Germanium vacancies in crystals that contain germanium and their calculated defect formation energy and outward shift of the neighbours

The following values are calculated, not measured: defect formation energy and outward shift of the neighbours for 6 germanium vacancies in crystals that contain germanium, obtained with PET-OMat-S in UPET.

```json
[
  {"crystal": "HfSi3Ge2N8", "crystal structure": "C2", "defect": "Ge vacancy, cell of 27 atoms", "defect formation energy (eV)": 5.052, "mean outward shift of neighbours (Å)": -0.3},
  {"crystal": "Si11Ge5", "crystal structure": "Pm", "defect": "Ge vacancy (site 4 of 5), cell of 31 atoms", "defect formation energy (eV)": 3.405, "mean outward shift of neighbours (Å)": -0.2},
  {"crystal": "Si11Ge", "crystal structure": "P3m1", "defect": "Ge vacancy, cell of 47 atoms", "defect formation energy (eV)": 3.480, "mean outward shift of neighbours (Å)": -0.2},
  {"crystal": "Cr6CdGe", "crystal structure": "Pm-3", "defect": "Ge vacancy, cell of 31 atoms", "defect formation energy (eV)": 3.169, "mean outward shift of neighbours (Å)": -0.1},
  {"crystal": "VGe3", "crystal structure": "Pm-3n", "defect": "Ge vacancy, cell of 31 atoms", "defect formation energy (eV)": -0.242, "mean outward shift of neighbours (Å)": -0.1},
  {"crystal": "Si2GeN4", "crystal structure": "Pm", "defect": "Ge vacancy (site 1 of 2), cell of 27 atoms", "defect formation energy (eV)": 8.540, "mean outward shift of neighbours (Å)": 0.0}
]
```

At the upper end of the outward shift of the neighbours values is the Ge vacancy in Si2GeN4 with 0.0 Å. At the lower end is the Ge vacancy in HfSi3Ge2N8 with -0.3 Å. Comparing the defect formation energy with the outward shift of the neighbours across the table, no consistent relation emerges. Only neutral defects are considered here, and the energies assume exchange of atoms with the pure elements.